This table contains 7 films that contain oxygen with their band gap and surface energy, calculated with HSE06 in the unnamed code.

```
crystal           crystal structure    film  band gap (eV)  surface energy (J/m²)
RbReO4(001)                  I4_1/a  13.0 Å            6.0                  0.130
Li3AlGa2O6(010)                  Cm   9.2 Å            3.6                  0.775
ThZrTiO6(010)                    Cm   7.8 Å            5.1                  0.952
SrSnO3(001)                    Pnma   5.7 Å            3.5                  1.073
Mg2ZnCdO4(11-20)               P3m1   5.0 Å            3.1                  1.088
GaHO2(010)                     Pnma   7.4 Å            4.4                  1.301
SnO2(101)                    rutile   8.0 Å            2.3                  1.641
```

Band gap: maximum 6.0 eV for RbReO4(001), minimum 2.3 eV for SnO2(101). A higher surface energy mostly goes with a smaller band gap. GaHO2(010) departs from the tendency relative to SrSnO3(001): surface energy 1.301 J/m² against 1.073 J/m², band gap 4.4 eV against 3.5 eV. Its band gap is thus larger although its surface energy is higher.